The table lists volume per atom and density for 6 crystals that contain antimony, calculated with r2SCAN in VASP. The mean atomic mass depends only on the formula of a crystal and is therefore not part of the calculated results.

\begin{tabular}{lrrr}
\hline
crystal & mean atomic mass (u) & volume per atom (Å³) & density (g/cm³) \\
\hline
KCdSb (P4/nmm) & 91.1 & 32.17 & 4.7 \\
Na3Sb (Pmm2) & 47.7 & 28.28 & 2.8 \\
Ga2In2SbAs3 (R3m) & 89.5 & 27.20 & 5.5 \\
Cu3SbTe2S2 (C2) & 79.0 & 23.34 & 5.6 \\
AlB2Sb3 (I-4m2) & 69.0 & 21.70 & 5.3 \\
VRh12Sb3 (Im-3m) & 103.2 & 14.74 & 11.6 \\
\hline
\end{tabular}

There is a general tendency for a larger volume per atom to go with a lower density. A departure from this pattern is seen for KCdSb and Na3Sb. Their volumes per atom are 32.17 Å³ and 28.28 Å³, so KCdSb has the larger volume per atom, but the densities are 4.7 g/cm³ and 2.8 g/cm³, so the density of KCdSb is higher. KCdSb is denser than Na3Sb even though each of its atoms occupies more volume. The reason is that the mean atomic mass of KCdSb is 91.1 u, compared with 47.7 u for Na3Sb, and in the ratio that defines density this larger mass wins out. The largest volume per atom in the table belongs to KCdSb (32.17 Å³), the smallest to VRh12Sb3 (14.74 Å³).